# Crystals of space group F-43m: net spin moment per atom and density of states near the Fermi level

For 8 crystals of space group F-43m, the net spin moment per atom and density of states near the Fermi level were calculated in VASP at the LDA level and are listed in the table.

```
crystal   net moment per atom (μB)  DOS within 0.2 eV of the Fermi level (states/eV per atom)
TaMnAlPt                      0.07                                                       0.95
CsKCrF6                       0.22                                                       0.82
MnGaAgPt                      0.91                                                       0.50
MnAgPtSn                      0.96                                                       0.36
MnCoAgSn                      0.97                                                       0.81
MnAgPtGe                      0.98                                                       0.39
MnAgPtPb                      1.02                                                       0.42
LaDyZnCd                      1.18                                                       3.83
```

Of all entries, LaDyZnCd reaches the largest net spin moment per atom with 1.18 μB, while TaMnAlPt stays at 0.07 μB, the smallest value listed. In this set, the density of states near the Fermi level does not follow the net spin moment per atom in any clear way. Down the group, the net spin moment per atom goes up at some steps and down at others (MnAgPtGe 0.98 μB, MnAgPtSn 0.96 μB, MnAgPtPb 1.02 μB). The mean net spin moment per atom is 0.97 μB for the 5 crystals that contain silver and 0.49 μB for all others.

Whether all of these crystals can actually be made is not settled by calculations like these. Some exist only on paper.